# Electron affinity and ionisation energy in a set of films that contain copper

The table lists 11 films that contain copper. For each, it gives the electron affinity and ionisation energy. All values were calculated with LDA in VASP. Before these calculations, the structures were relaxed. The method for that step was PBEsol.

| crystal | crystal structure | film | electron affinity (eV) | ionisation energy (eV) |
|---|---|---|---|---|
| CuCl(110) | zinc blende | 9.4 Å | 4.39 | 5.52 |
| AlCuO2(11-20) | P6_3/mmc | 7.1 Å | 3.50 | 5.06 |
| CuH(11-20) | wurtzite | 5.7 Å | 3.79 | 4.57 |
| ZnCuO2(110) | – | 8 Å, Cu at the surface | 5.11 | 5.15 |
| GaCu2BSe4(100) | I-4 | 10.8 Å | 5.26 | 5.51 |
| Cu2O(111) | Pn-3m | 7.3 Å | 4.60 | 5.22 |
| CoNiCuRu(100) | I-4m2 | 3.6 Å | 5.06 | 5.07 |
| AlInCu2O4(11-20) | P-3m1 | 7.7 Å | 4.50 | 4.91 |
| ScAlCu2O4(010) | C2/m | 7.6 Å | 2.72 | 4.71 |
| CuScO2(11-20) | – | 10 Å, Sc at the surface | 2.38 | 4.67 |
| Cu4SO(110) | P-43m | 6.4 Å | 4.92 | 5.55 |

The top value of the ionisation energy belongs to Cu4SO(110): 5.55 eV. The bottom value belongs to CuH(11-20): 4.57 eV. A higher ionisation energy mostly goes with a larger electron affinity. The link is not strict. An exception is CuCl(110) compared with CoNiCuRu(100). Its ionisation energy is higher: 5.52 eV versus 5.07 eV. Its electron affinity is smaller: 4.39 eV versus 5.06 eV. Compare AlCuO2(11-20) with CoNiCuRu(100). The ionisation energy is almost equal, 5.06 eV against 5.07 eV. The electron affinity is not: 3.50 eV against 5.06 eV.